I used VASP with AM05 to calculate the density of states near the Fermi level and mean nearest-neighbour distance of 8 crystals of space group P-6m2. The table collects the results.

```
crystal     DOS within 0.2 eV of the Fermi level (states/eV per atom)  mean nearest-neighbour distance (Å)
ZrHfN2                                                           0.26                                2.254
Al2Ni3Cu                                                         0.47                                2.368
Sr2NiCuP2                                                        0.38                                2.571
Sr2NiCuAs2                                                       0.47                                2.655
Cu3Ag3Sn2                                                        0.26                                2.772
Sr2NiCuSb2                                                       0.55                                2.809
Ag3Sb                                                            0.34                                2.894
CaLiPb                                                           0.40                                3.009
```

The mean nearest-neighbour distance ranges from 2.254 Å for ZrHfN2 to 3.009 Å for CaLiPb. Knowing the density of states near the Fermi level of a crystal in this table tells little about its mean nearest-neighbour distance. In the series Sr2NiCuP2 2.571 Å, Sr2NiCuAs2 2.655 Å, Sr2NiCuSb2 2.809 Å, only one element changes, and the mean nearest-neighbour distance increases at every step.